Here we summarize r2SCAN calculations in VASP 6.6.1 of the maximum atomic spin moment and gap between filled and empty levels for 10 point defects in crystals that contain fluorine. We took the structures as relaxed with PBE and did not relax them again.

```
crystal,crystal structure,defect,max. spin moment of an atom (μB),gap between filled and empty levels (eV)
LiHF2,R-3m,"S-doped, cell of 32 atoms",0.551,0.0
Mg3ZnF8,Pmmm,"Ag-doped, cell of 36 atoms",0.638,0.4
KLi2AgF4,I-4,"Hg-doped, cell of 32 atoms",0.314,0.1
K2NiF4,I4/mmm,"Ni vacancy, cell of 27 atoms",1.719,0.0
KAgGeF6,F-43m,"Sb-doped, cell of 36 atoms",0.257,0.3
CdPtF6,R-3,"In-doped, cell of 32 atoms",0.173,0.0
Na3ZrF8,Cmcm,"Zr-on-Na antisite (site 2 of 2), cell of 24 atoms",0.659,0.3
RhF3,R-3c,"Rh vacancy, cell of 31 atoms",0.631,0.4
LiF,rock salt,"F vacancy, cell of 31 atoms",0.010,1.8
AlF3,ReO3 type,"Al vacancy, cell of 31 atoms",0.402,0.2
```

In this table there is no clear relation between the gap between filled and empty levels and the maximum atomic spin moment.